Calculated band gaps of crystals of space group Cm that contain arsenic

Using VASP at the rSCAN level, the band gaps were worked out for 14 crystals of space group Cm that contain arsenic, as the table shows. Before these calculations, the crystal structures had been relaxed with r2SCAN. The column of mean atomic masses derived from the formulas, not from the calculations.

| crystal | mean atomic mass (u) | band gap (eV) |
|---|---|---|
| Al8In2As5P5 | 48.75 | 1.46 |
| WMoAs2P2 | 81.93 | 0.00 |
| MoAsP | 67.28 | 0.00 |
| Al5GaAs2P4 | 39.86 | 1.90 |
| AlGa2InAs4 | 72.62 | 0.60 |
| In6Sb5As | 114.39 | 0.00 |
| Al6Sb5As | 70.47 | 1.20 |
| TaNb3AsP3 | 78.44 | 0.00 |
| Ga3InSbAs3 | 83.81 | 0.27 |
| Al4As3P | 45.46 | 2.06 |
| Al8In2SbAs4P5 | 51.09 | 1.07 |
| Al8In2Sb4AsP5 | 58.12 | 0.78 |
| Ga4Sb3As2N3 | 69.67 | 0.00 |
| GaIn2SbAs2 | 95.16 | 0.00 |

Averaged over the 7 crystals that contain aluminium, the band gap came to 1.30 eV. For the others it was 0.04 eV. The band gap and the mean atomic mass tended to move in opposite directions in this table. The tendency did not hold for Ga3InSbAs3 and MoAsP. Although Ga3InSbAs3 had the larger band gap, 0.27 eV against 0.00 eV, its mean atomic mass was higher (83.81 u against 67.28 u).